Band gap and formation energy computed for a set of crystals of space group Pnma that contain oxygen

Computed values of the band gap and formation energy are given for 9 crystals of space group Pnma that contain oxygen. We used LDA within SIESTA 5.4.2. The mean atomic mass is not a computed result. It follows directly from the chemical formula.

```
crystal,mean atomic mass (u),band gap (eV),formation energy (eV/atom)
SrZrO3,45.37,3.702,-3.82
ZnSeO3,38.47,3.301,-1.33
MgGeO3,28.99,2.949,-2.39
LiFeAsO4,28.81,0.000,-1.65
LiFePO4,22.54,0.000,-2.27
LiFeNO4,20.11,0.000,-1.23
MgSiO3,20.08,6.113,-3.14
Li3VO4,16.97,3.925,-2.70
Li3PO4,14.47,5.997,-2.68
```

Crystals with a larger band gap tend to have a lower formation energy. The trend is not strict. An exception appears for ZnSeO3 and LiFePO4. Their band gaps are 3.301 eV and 0.000 eV, so the band gap of ZnSeO3 is larger. Their formation energies are -1.33 eV/atom and -2.27 eV/atom, so the formation energy of ZnSeO3 is higher. The trend likewise fails for Li3PO4 and SrZrO3. With 5.997 eV against 3.702 eV, Li3PO4 has the larger band gap. The formation energy of Li3PO4 (-2.68 eV/atom) is still higher than that of SrZrO3 (-3.82 eV/atom). The mean band gap is 0.000 eV over the 3 crystals that contain iron. It is 4.331 eV over the remaining crystals. Calculations with LDA typically underestimate band gaps relative to measurement.